## Calculated bulk modulus, shear modulus, transverse speed of sound and formation energy of crystals of three elements

For 14 crystals of three elements I ran PET-OMAD-S+D3(BJ) calculations in UPET 0.3.1. The table shows the resulting bulk modulus, shear modulus, transverse speed of sound and formation energy.

```
crystal       structure  bulk modulus (GPa)  shear modulus (GPa)  transverse speed of sound (km/s)  formation energy (eV/atom)
ScGa5N6            P3m1               178.3                 76.8                             3.676                     -0.8425
Cd6SeS5              Cm                63.2                 14.8                             1.696                     -0.6319
LiGaSe2           P-3m1                54.6                 24.8                             2.140                     -0.7973
In7Sb2As5           R3m                54.8                 22.6                             1.974                     -0.0702
Hf3Si3N8            P-6               136.6                 43.2                             2.560                     -1.3096
W2MoSi6            C222               227.5                149.4                             4.061                     -0.5725
TaNb3P4              Cc               199.0                104.9                             3.605                     -1.1355
ScIn2N3          Cmc2_1               144.2                 42.5                             2.672                     -0.6531
ScAlN2           P4/mmm               223.3                193.1                             6.708                     -1.6891
Si2GeS6              C2                37.2                 16.0                             2.343                     -0.5835
Ga6InN7             R3m               176.9                 88.6                             3.726                     -0.5546
Ga2SbAs           P-4m2                61.9                 34.0                             2.450                     -0.1451
Al5AsP4             I-4                84.1                 40.9                             3.877                     -0.4805
ZrRhAs     half-Heusler               181.2                 64.6                             2.779                     -1.0241
```

I get the highest bulk modulus for W2MoSi6, 227.5 GPa, and the lowest bulk modulus for Si2GeS6, 37.2 GPa. Crystals with a higher bulk modulus mostly have a higher shear modulus as well, though not in every case.

One case that doesn't fit is Cd6SeS5 compared with LiGaSe2. The bulk modulus of Cd6SeS5 is 63.2 GPa and that of LiGaSe2 is 54.6 GPa, but the shear modulus of Cd6SeS5 (14.8 GPa) is lower than the 24.8 GPa of LiGaSe2. The 3 crystals that contain scandium have a mean bulk modulus of 181.9 GPa, the others one of 116.1 GPa.